A comparison of work function and density of states near the Fermi level across films with (001) faces

For 13 films with (001) faces, we collect here the work function and density of states near the Fermi level as obtained from r2SCAN+rVV10 calculations carried out in VASP. Before these calculations, the crystal structures had been relaxed with PBE.

| crystal | crystal structure | film | work function (eV) | DOS within 0.2 eV of the Fermi level (states/eV per atom) |
|---|---|---|---|---|
| Zr2TiN3(001) | I4/mmm | 13.5 Å | 2.1 | 0.4 |
| YS(001) | rock salt | 8.3 Å | 2.3 | 0.3 |
| Ti2Nb5(001) | – | 12 Å, Ti at the surface | 3.4 | 1.2 |
| Nb3Mo4(001) | C2/m | 21.3 Å | 3.7 | 0.7 |
| Fe(001) | bcc | 4.2 Å | 3.8 | 1.0 |
| YBi(001) | rock salt | 15.8 Å | 4.0 | 0.1 |
| Al2Cu(001) | C2/m | 9.0 Å | 4.2 | 0.3 |
| WMoC(001) | P2_1/c | 12.2 Å | 4.3 | 0.6 |
| HfTa2C3(001) | Immm | 9.6 Å | 4.4 | 0.3 |
| CoWP(001) | Pnma | 13.5 Å | 4.4 | 0.6 |
| NiSb2(001) | Pnnm | 11.7 Å | 4.8 | 0.5 |
| NiB(001) | Cmcm | 8.9 Å | 5.3 | 0.3 |
| RhRuO4(001) | P2_1/c | 7.7 Å | 5.6 | 0.5 |

Knowing the density of states near the Fermi level of a crystal in this set says little about its work function. In terms of density of states near the Fermi level, the table spans from YBi(001), at 0.1 states/eV per atom, up to Ti2Nb5(001), at 1.2 states/eV per atom.